Here are calculated values for 10 point defects in crystals that contain arsenic, covering substitution energy, change in volume per atom and distance to the site's neighbours, obtained with PET-MAD-S 1.6+D3(BJ) using UPET.

```
crystal     crystal structure                      defect  substitution energy (eV)  change in volume (%)  mean distance to neighbours (Å)
Al3GaSb3As                R3m  Sn-doped, cell of 32 atoms                       0.6                  1.31                             2.76
Ga5AsP4                    Cm  Sn-doped, cell of 30 atoms                       1.1                  1.74                             2.50
Ga5SbAs4                  R3m  Al-doped, cell of 30 atoms                      -0.3                  0.00                             2.46
GaAl3As4                P-43m  Be-doped, cell of 32 atoms                       0.6                 -1.69                             2.28
As2Te3                   C2/m  Ge-doped, cell of 30 atoms                      -0.1                 -0.16                             2.90
AlGa2InAs4                R3m  Sb-doped, cell of 32 atoms                       0.5                  1.53                             2.59
Ga3InAs4                P-43m  Mg-doped, cell of 32 atoms                      -0.1                 -0.58                             2.53
Al4Sb3As                P-43m  Zn-doped, cell of 32 atoms                       0.5                 -0.27                             2.58
Ga2AsP                     Pm  Si-doped, cell of 24 atoms                       1.3                 -0.18                             2.35
Al2Ga3As5                  Cm   P-doped, cell of 30 atoms                      -0.2                 -0.76                             2.38
```

Si-doped Ga2AsP has the highest substitution energy in the table at 1.3 eV, while Al-doped Ga5SbAs4 has the lowest at -0.3 eV. Sorting by substitution energy tells little about the change in volume per atom here, as the two do not appear to be related.